Crystals of space group C2/m: mean nearest-neighbour distance and density of states near the Fermi level

Using SIESTA with PW91, the mean nearest-neighbour distance and density of states near the Fermi level were calculated for 14 crystals of space group C2/m, and the results are collected below. The mean atomic mass column follows from the formulas and is not an outcome of the calculations.

\begin{tabular}{lrrr}
\hline
crystal & mean atomic mass (u) & mean nearest-neighbour distance (Å) & DOS within 0.2 eV of the Fermi level (states/eV per atom) \\
\hline
Ta2Br & 147 & 2.71 & 0.8 \\
IrTe2 & 149 & 2.67 & 0.2 \\
Cr3S4 & 41 & 2.41 & 0.3 \\
Al2NiRh & 54 & 2.53 & 0.6 \\
Cu3AuSn4 & 108 & 2.64 & 0.3 \\
Al2CuRh & 55 & 2.59 & 0.4 \\
Cu2AgIr & 107 & 2.64 & 0.7 \\
AgIrRu2 & 126 & 2.67 & 1.4 \\
Al2CoRh & 54 & 2.53 & 0.7 \\
Ta2I & 163 & 2.76 & 0.9 \\
CuAu3Sn4 & 141 & 2.77 & 0.4 \\
AlRuSb2O6 & 47 & 1.98 & 0.4 \\
TiW4 & 157 & 2.73 & 0.6 \\
AgPt2Ir & 173 & 2.75 & 1.4 \\
\hline
\end{tabular}

As a rule, though not without exception, the crystals with a larger mean nearest-neighbour distance also show a higher mean atomic mass. The tendency does not hold for CuAu3Sn4 compared with TiW4. Although the mean nearest-neighbour distance of CuAu3Sn4 is larger, 2.77 Å as opposed to 2.73 Å, its mean atomic mass of 141 u is lower than the 157 u of TiW4.